For 9 crystals that contain zinc, the table reports the minimum optical phonon frequency, density, maximum zone-centre phonon frequency without LO shift and mean nearest-neighbour distance. These are calculated values: UPET 0.3.1 was used with PET-OMat-S+D3(BJ) throughout.

```
crystal             min. optical phonon at Γ (cm⁻¹)  density (g/cm³)  max. phonon at Γ, no LO shift (cm⁻¹)  mean nearest-neighbour distance (Å)
Cs6ZnSnTe6 (Cm)                               21.05             4.32                                 191.4                                 3.13
Zn2HgTe2Se (I-4m2)                            24.27             6.49                                 192.3                                 2.60
ZnHg2Se3 (I-4m2)                              19.01             7.19                                 199.4                                 2.57
Zn3CdCl8 (R-3m)                               49.59             3.67                                 257.7                                 2.49
MgZnTe2 (P3m1)                                31.72             4.67                                 270.5                                 2.68
ZnS (wurtzite)                                68.64             4.15                                 336.9                                 2.33
Zn2PBr (R3m)                                  46.07             4.30                                 352.3                                 2.36
ZnHgNCl (P3m1)                                25.10             6.23                                 558.3                                 2.14
MgZnH4O4 (C2/m)                              142.39             3.25                                3743.9                                 1.20
```

In most cases, a crystal whose minimum optical phonon frequency is higher has a density that is lower, although there are exceptions. Not every pair follows the trend. ZnHgNCl, whose minimum optical phonon frequency is higher than that of Cs6ZnSnTe6 (25.10 cm⁻¹ versus 21.05 cm⁻¹), has a density of 6.23 g/cm³, which is higher than the 4.32 g/cm³ found for Cs6ZnSnTe6.